**Crystals that contain selenium: transverse speed of sound, density and Poisson's ratio**

Below are transverse speed of sound, density and Poisson's ratio of 12 crystals that contain selenium, calculated with SevenNet-l3i5+D3(BJ) using SevenNet.

| crystal | transverse speed of sound (km/s) | density (g/cm³) | Poisson's ratio |
|---|---|---|---|
| InCdAgSe3 (Cm) | 1.4 | 5.627 | 0.39 |
| HgCdSe2 (P6_3mc) | 1.3 | 6.689 | 0.39 |
| MgCd3Te2Se2 (P3m1) | 1.5 | 5.153 | 0.38 |
| Mg3ZnCd2Se3S3 (P31m) | 2.0 | 3.942 | 0.37 |
| MgHgTeSe (R3m) | 1.4 | 5.772 | 0.37 |
| KPH2SeO3 (Cm) | 2.2 | 2.781 | 0.26 |
| NaAsSe2 (R-3m) | 2.2 | 4.678 | 0.29 |
| ZnHgSe2 (P6_3mc) | 1.5 | 6.763 | 0.37 |
| ZnHgSeS (R3m) | 1.5 | 6.481 | 0.39 |
| CdSe (wurtzite) | 1.5 | 5.520 | 0.39 |
| InCdAgSe3 (Cc) | 1.4 | 5.628 | 0.39 |
| ZnHgTeSe (R3m) | 1.4 | 6.834 | 0.37 |

The highest density belongs to ZnHgTeSe (6.834 g/cm³) and the lowest to KPH2SeO3 (2.781 g/cm³). Where the density is higher, the transverse speed of sound is mostly lower.

One exception is ZnHgSe2. Its density is higher than that of InCdAgSe3 (Cm) (6.763 g/cm³ vs 5.627 g/cm³), but its transverse speed of sound is higher (1.5 km/s vs 1.4 km/s). Split the table: the 5 crystals that contain mercury average 6.508 g/cm³ in density, the others 4.761 g/cm³.